# Point defects in crystals that contain sulfur: calculated maximum gap near the Fermi level and maximum atomic spin moment

For 7 point defects in crystals that contain sulfur I calculated the maximum gap near the Fermi level and maximum atomic spin moment with LDA in VASP. The results are in the table that follows.

| crystal | crystal structure | defect | max. gap near the Fermi level (eV) | max. spin moment of an atom (μB) |
|---|---|---|---|---|
| FeH2SO5 | C2/c | O vacancy (3-fold site), cell of 35 atoms | 0.786 | 3.6 |
| MoS2 | – | 8.33% Fe, sheet | 0.794 | 1.0 |
| W2MoS6 | – | W-on-S antisite (next to 3 W), sheet, cell of 27 atoms | 0.700 | 1.0 |
| Mg4Se3S | R3m | Mg vacancy (site 2 of 4), cell of 31 atoms | 1.949 | 0.3 |
| ZnS | zinc blende | H interstitial, cell of 33 atoms | 1.752 | 0.2 |
| Ge4SN4O | Cm | N vacancy (site 2 of 2), cell of 29 atoms | 1.087 | 0.2 |
| SnS2 | CdI2 type | Be-doped, cell of 27 atoms | 0.475 | 0.0 |

I see no clear relation between maximum atomic spin moment and maximum gap near the Fermi level in this table.